# Results for single layers that contain silicon: mean nearest-neighbour distance, in-plane Young's modulus and band gap

The table below lists mean nearest-neighbour distance, in-plane Young's modulus and band gap for 6 single layers that contain silicon, all calculated with PBE in VASP.

| crystal | mean nearest-neighbour distance (Å) | in-plane Young's modulus (N/m) | band gap (eV) |
|---|---|---|---|
| SiC | 1.79 | 162.4 | 2.5 |
| GeSiC2 | 1.81 | 151.4 | 2.3 |
| SiSe2 | 2.48 | 87.8 | 0.5 |
| SiPbAs2 | 2.48 | 60.1 | 0.2 |
| Si | 2.25 | 71.0 | 0.0 |
| SiTe2 | 2.73 | 13.1 | 0.0 |

In most cases a larger band gap goes along with a higher in-plane Young's modulus. SiPbAs2 goes against this: its band gap is larger than that of Si (0.2 eV against 0.0 eV), yet its in-plane Young's modulus is lower (60.1 N/m against 71.0 N/m).